### Poisson's ratio and maximum zone-centre phonon frequency without LO shift of crystals that contain potassium

I calculated the Poisson's ratio and maximum zone-centre phonon frequency without LO shift of 19 crystals that contain potassium with PET-OMat-S, running UPET 0.3.1, and set out the values in the table below.

```
crystal                   Poisson's ratio  max. phonon at Γ, no LO shift (cm⁻¹)
KMnP2S7 (C2)                       0.2761                                568.28
K6ZnTe4 (P6_3mc)                   0.3005                                148.36
K2LiFeH6 (P4/mmm)                  0.1379                               1649.85
KLiHfN2 (P-4m2)                    0.3189                                599.86
K2BiSbTe4 (C2/m)                   0.2533                                138.52
K4CuP2 (R-3m)                      0.2892                                393.10
K2PdAs2 (Cmcm)                     0.2541                                275.14
KMgSb (P4/nmm)                     0.2370                                257.37
K4BeSb2 (R-3m)                     0.3467                                697.77
K4MgAsP (R3m)                      0.2645                                436.07
KSnF3 (cubic perovskite)           0.3498                                123.42
K8SeS3 (Pm-3m)                     0.2807                                166.46
KN3 (R-3m)                         0.3642                               2164.62
K4BeAsP (R3m)                      0.2885                                814.23
KMgAs (P4/nmm)                     0.2228                                285.51
K2NbVO6 (P4/mmm)                   0.2215                                731.30
RbKCo2F6 (Fm-3m)                   0.2904                                480.47
K2Li8NbVO10 (P1)                   0.2375                                804.18
CsKTe3 (Cmc2_1)                    0.2986                                156.35
```

The maximum zone-centre phonon frequency without LO shift gives little indication of the Poisson's ratio here. The two do not appear to be related in any clear way. Averaged over the 3 crystals that contain lithium, the maximum zone-centre phonon frequency without LO shift is 1017.96 cm⁻¹. For the remaining crystals the mean is 489.81 cm⁻¹. The maximum zone-centre phonon frequency without LO shift ranges from 123.42 cm⁻¹ for KSnF3 to 2164.62 cm⁻¹ for KN3.